## Calculated ionisation energy and minimum direct gap across films that contain indium

For 9 films that contain indium, we calculate the ionisation energy and minimum direct gap with PBE, running the calculations in SIESTA, and collect the results in the table below. We take the structures as relaxed with PBEsol and do not relax them again.

| crystal | crystal structure | film | ionisation energy (eV) | minimum direct gap (eV) |
|---|---|---|---|---|
| Al2GaIn2P5(11-20) | R3m | 4.0 Å | 5.59 | 2.183 |
| Sc2GaInO6(10-10) | P-3m1 | 8.7 Å | 5.75 | 2.156 |
| In3SbAsP(11-20) | P3m1 | 4.3 Å | 4.98 | 1.804 |
| Ga2InP3(010) | Imm2 | 11.8 Å | 5.14 | 1.671 |
| Al3In2As3P2(11-20) | R3m | 8.1 Å | 5.24 | 1.555 |
| InP(110) | zinc blende | 12.5 Å | 5.05 | 1.308 |
| Sc3AlInN5(110) | I4mm | 6.7 Å | 3.63 | 0.994 |
| GaInBi2(11-20) | P3m1 | 9.2 Å | 4.13 | 0.573 |
| InBP2(11-20) | R3m | 5.4 Å | 4.11 | 0.439 |

Crystals with a higher ionisation energy mostly have a larger minimum direct gap as well. With an ionisation energy of 5.24 eV, Al3In2As3P2(11-20) outranks In3SbAsP(11-20) at 4.98 eV. Its minimum direct gap, however, comes out smaller: 1.555 eV for Al3In2As3P2(11-20) against 1.804 eV for In3SbAsP(11-20). Sc2GaInO6(10-10) has the highest ionisation energy in the table, 5.75 eV, while Sc3AlInN5(110) has the lowest, 3.63 eV.